The table below lists the band gap and ionisation energy of 14 films that contain lithium, calculated at the PBEsol level with Quantum ESPRESSO.

| crystal | crystal structure | film | band gap (eV) | ionisation energy (eV) |
|---|---|---|---|---|
| Li2In2TeS3(11-20) | – | 8 Å, Te at the surface | 1.9 | 5.8 |
| NaLiCl2(110) | – | 7 Å, Na at the surface | 4.6 | 6.0 |
| Li4HN(001) | – | 10 Å, Li at the surface | 1.0 | 2.4 |
| LiCl(110) | rock salt | 10.7 Å | 5.2 | 6.7 |
| Li2CO3(001) | C2/c | 11.2 Å | 5.0 | 6.1 |
| Li2Ga2TeS3(11-20) | – | 8 Å, Te at the surface | 1.7 | 5.8 |
| LiInS2(11-20) | – | 8 Å, S at the surface | 2.5 | 6.4 |
| Li2O(311) | antifluorite | 9.7 Å | 2.7 | 4.2 |
| LiInF4(010) | Pbcn | 5.9 Å | 4.6 | 9.2 |
| LiBO2(010) | P2_1/c | 6.6 Å | 5.3 | 6.4 |
| LiBr(001) | rock salt | 8.1 Å | 4.9 | 6.6 |
| Li2ZrN2(10-11) | P-3m1 | 7.5 Å | 1.0 | 3.4 |
| BaLi4P2(110) | I4_1/amd | 8.2 Å | 0.2 | 3.4 |
| Li2HfO3(010) | C2/c | 4.5 Å | 2.2 | 4.8 |

The highest ionisation energy in the table is found for LiInF4(010), at 9.2 eV, and the lowest for Li4HN(001), at 2.4 eV. In general, a larger band gap goes along with a higher ionisation energy in this set.

Not all pairs follow the trend. For LiBO2(010), the band gap is larger than for LiInF4(010) (5.3 eV against 4.6 eV), while the ionisation energy of LiBO2(010) (6.4 eV) is lower than that of LiInF4(010) (9.2 eV). A mean ionisation energy of 7.1 eV is found for the 3 crystals that contain indium, against 5.1 eV for the remaining crystals.